### Lattice parameter a, birefringence and lattice thermal conductivity at 300 K in crystals of space group P3m1 that contain nitrogen

Here are 10 crystals of space group P3m1 that contain nitrogen, each with its lattice parameter a, birefringence and lattice thermal conductivity at 300 K. None of these numbers is measured. They come from PBEsol calculations that I ran in VASP.

```
crystal   a (Å)  birefringence, extraordinary less ordinary index  lattice thermal conductivity at 300 K (W/(m K))
AlB3N4    2.689                                              0.05                                           168.34
Ga3AlN4   3.164                                              0.03                                           152.16
GaAl3N4   3.130                                              0.04                                           147.23
Al2GaN3   3.135                                              0.00                                           130.73
Al5GaN6   3.110                                              0.05                                           129.12
AlGa2N3   3.158                                             −0.01                                           128.18
ScAl5N6   3.141                                              0.00                                            99.51
ScAl3N4   3.199                                              0.00                                            90.03
AlBN2     2.851                                              0.00                                            31.27
ScAlGaN3  3.023                                             −0.06                                            10.05
```

I see a general tendency for the birefringence to be higher when the lattice thermal conductivity at 300 K is higher. It is a tendency, not a law. Ga3AlN4 and Al5GaN6 break the pattern. With 152.16 W/(m K), Ga3AlN4 has the higher lattice thermal conductivity at 300 K (against 129.12 W/(m K) for Al5GaN6), while its birefringence of 0.03 is lower than the 0.05 of Al5GaN6.

With a lattice thermal conductivity at 300 K of 129.12 W/(m K) for Al5GaN6 and 128.18 W/(m K) for AlGa2N3, the two are nearly alike in that respect. Their birefringences, 0.05 and -0.01, are not. The 3 crystals that contain scandium have a mean birefringence of -0.02, the others one of 0.02.